**Calculated formation energy and mean nearest-neighbour distance: crystals that contain magnesium**

The table below lists the formation energy and mean nearest-neighbour distance of 10 crystals that contain magnesium, calculated with MACE-MPA-0 in MACE.

```
crystal              formation energy (eV/atom)  mean nearest-neighbour distance (Å)
Mg2ZrTiO6 (R3)                           -3.159                               1.9877
MgAu2 (cubic Laves)                      -0.288                               2.9281
Mg2CdAu (Heusler)                        -0.351                               2.9223
Mg3Zn4CdS8 (Pm)                          -1.008                               2.3943
Mg3Ru2 (P4_132)                          -0.099                               2.7321
Mg5CdO6 (C2/m)                           -2.502                               2.1090
MgZnCd2O4 (Cm)                           -1.635                               2.0467
Mg2CdAsP (Pmm2)                          -0.363                               2.6762
Mg2SO (I-42d)                            -1.917                               2.1252
Mg5SeS4 (Cm)                             -1.382                               2.4834
```

- In most cases, the crystals whose mean nearest-neighbour distance is larger are also those whose formation energy is higher.
- MgAu2 and Mg3Ru2 go against this tendency. The mean nearest-neighbour distance is 2.9281 Å for MgAu2 and 2.7321 Å for Mg3Ru2, so it is larger for MgAu2, but the formation energy of MgAu2 is lower: -0.288 eV/atom compared with -0.099 eV/atom.
- On average, the formation energy is -2.303 eV/atom for the 4 crystals that contain oxygen. For the remaining crystals it is -0.582 eV/atom.
- The formation energy ranges from -3.159 eV/atom for Mg2ZrTiO6 to -0.099 eV/atom for Mg3Ru2.